Computed density of states near the Fermi level, mean nearest-neighbour distance and density for crystals of space group P3m1

For 18 crystals of space group P3m1, the density of states near the Fermi level, mean nearest-neighbour distance and density were calculated with PBE in SIESTA and are given in the table. PBE usually overestimates volumes slightly. As a result, it slightly underestimates densities.

| crystal | DOS within 0.2 eV of the Fermi level (states/eV per atom) | mean nearest-neighbour distance (Å) | density (g/cm³) |
|---|---|---|---|
| CuPtIr | 1.4 | 2.6552 | 17.56 |
| NiCuPt | 1.2 | 2.5541 | 13.38 |
| VWCO | 0.9 | 1.9480 | 9.30 |
| MgZnCu2O4 | 0.8 | 1.9779 | 4.83 |
| CoCuSnBi | 0.7 | 2.5915 | 9.55 |
| Al3CoRh | 0.7 | 2.4806 | 5.46 |
| Al4CoCu3 | 0.6 | 2.5733 | 5.45 |
| AuPd3SnBi | 0.5 | 2.8241 | 12.28 |
| TiMoN | 0.4 | 2.0914 | 7.08 |
| Cu2AgAuSn4 | 0.4 | 2.6896 | 8.68 |
| NiCu2AuSn4 | 0.3 | 2.6234 | 9.01 |
| Ge4SnC3 | 0.2 | 2.0134 | 5.58 |
| CdSnP2 | 0.1 | 2.5452 | 4.57 |
| Al2InBSb4 | 0.1 | 2.5865 | 4.76 |
| AlIn2Sb2As | 0.0 | 2.6856 | 4.91 |
| Ga4Sb3As | 0.0 | 2.6299 | 5.15 |
| SiGe3Sn4 | 0.0 | 2.6360 | 5.00 |
| B2AsN | 0.0 | 1.7391 | 4.58 |

In general, the density is higher where the density of states near the Fermi level is higher. Compared with NiCu2AuSn4, MgZnCu2O4 goes against the tendency. Its density of states near the Fermi level is higher (0.8 states/eV per atom against 0.3 states/eV per atom), but its density is lower (4.83 g/cm³ against 9.01 g/cm³). For the 3 crystals that contain arsenic, the mean density of states near the Fermi level is 0.0 states/eV per atom, against 0.6 states/eV per atom for the rest.